The table below lists the volume per atom and density of 20 crystals of three elements, calculated with SevenNet-0 in SevenNet. No calculation was needed for the mean atomic mass, which is given by the formula.

| crystal | volume per atom (Å³) | density (g/cm³) | mean atomic mass (u) |
|---|---|---|---|
| CsCaH3 (cubic perovskite) | 19.784 | 3.0 | 35.20 |
| Si5GeN8 (R-3m) | 8.737 | 4.4 | 23.22 |
| Cs2PtBr6 (Fm-3m) | 36.802 | 4.7 | 104.48 |
| Ti2CN (Pmmn) | 9.879 | 5.1 | 30.44 |
| SrCo2P2 (I4/mmm) | 16.712 | 5.3 | 53.49 |
| Ba3In2Sb4 (C2/m) | 37.089 | 5.6 | 125.41 |
| MgSnO3 (Cmcm) | 11.258 | 5.6 | 38.20 |
| Zr3TiO8 (Pmmm) | 10.899 | 5.7 | 37.46 |
| Al5Cu3Ag2 (C2/m) | 15.608 | 5.8 | 54.13 |
| Co3IrSi8 (Cmmm) | 13.636 | 6.0 | 49.47 |
| CaRh2P2 (I4/mmm) | 16.086 | 6.4 | 61.57 |
| Mn3ZnC (Pm-3m) | 11.640 | 6.9 | 48.44 |
| AlCu2Ag2 (I4mm) | 14.994 | 8.2 | 73.96 |
| Gd3SnC (Pm-3m) | 24.293 | 8.2 | 120.49 |
| ZrHfO4 (R-3m) | 11.130 | 8.3 | 55.62 |
| ZnCo2Ge (Heusler) | 11.854 | 9.0 | 63.97 |
| Cu3Ag3Sn2 (Pmm2) | 17.048 | 9.2 | 93.96 |
| Cr2WB3 (C2/m) | 9.239 | 9.6 | 53.38 |
| LuBiSb (C2) | 28.436 | 9.8 | 168.57 |
| GaNiPt6 (P4/mmm) | 14.953 | 18.0 | 162.36 |

The largest volume per atom belongs to Ba3In2Sb4, at 37.089 Å³. The smallest belongs to Si5GeN8, at 8.737 Å³. As a rule, the mean atomic mass tends to be higher where the volume per atom is larger. An example that does not fit is CsCaH3, whose volume per atom (19.784 Å³) is larger than that of ZrHfO4 (11.130 Å³), although its mean atomic mass (35.20 u) is lower than that of ZrHfO4 (55.62 u). The tendency also fails for SrCo2P2 and ZnCo2Ge. Although the volume per atom of SrCo2P2 (16.712 Å³) is larger than that of ZnCo2Ge (11.854 Å³), the mean atomic mass of SrCo2P2 (53.49 u) is lower than that of ZnCo2Ge (63.97 u). Although the volume per atom of AlCu2Ag2 (14.994 Å³) is close to that of GaNiPt6 (14.953 Å³), their mean atomic mass differs clearly, 73.96 u for AlCu2Ag2 and 162.36 u for GaNiPt6.